Table of substitution energy and density of states near the Fermi level for a set of boron-doped crystals

This report covers 13 boron-doped crystals. Their substitution energy and density of states near the Fermi level were obtained from PBE calculations carried out in GPAW 26.7.0 and are given in the following table.

```
crystal    crystal structure                     defect  substitution energy (eV)  DOS within 0.4 eV of the Fermi level (states/eV per atom)
Ti2C                    R-3m  B-doped, cell of 36 atoms                     1.148                                                      0.639
Al                  P6_3/mmc  B-doped, cell of 36 atoms                     2.030                                                      0.400
Al3Ga                   C2/m  B-doped, cell of 36 atoms                     1.851                                                      0.385
TaSiC2                P6_3mc  B-doped, cell of 32 atoms                     1.679                                                      0.330
Ta4NbC5                 C2/m  B-doped, cell of 30 atoms                     0.055                                                      0.327
Pt3Bi2S2               I2_13  B-doped, cell of 28 atoms                     1.893                                                      0.284
WSi2C3                  P3m1  B-doped, cell of 48 atoms                     1.388                                                      0.283
Zr2CN                  P-3m1  B-doped, cell of 36 atoms                     1.134                                                      0.239
GeSn2C                    Cm  B-doped, cell of 36 atoms                     0.167                                                      0.163
SiGe2Sn                  R3m  B-doped, cell of 28 atoms                     1.075                                                      0.123
Si5C                    P3m1  B-doped, cell of 24 atoms                    -0.990                                                      0.114
Si5Sn3                  P3m1  B-doped, cell of 32 atoms                     0.537                                                      0.097
Si3GeSnC3               P3m1  B-doped, cell of 32 atoms                    -1.475                                                      0.089
```

On the whole, density of states near the Fermi level and substitution energy move in the same direction across the table, although individual crystals depart from this. The comparison of B-doped Ti2C with B-doped Pt3Bi2S2 runs against this tendency. Although the density of states near the Fermi level of B-doped Ti2C is higher, at 0.639 states/eV per atom compared with 0.284 states/eV per atom, its substitution energy of 1.148 eV is lower than the 1.893 eV of B-doped Pt3Bi2S2. Although the density of states near the Fermi level of B-doped TaSiC2 (0.330 states/eV per atom) is close to that of B-doped Ta4NbC5 (0.327 states/eV per atom), their substitution energies differ markedly, at 1.679 eV and 0.055 eV. The defects are neutral, and their energies refer to atoms exchanged with the pure elements.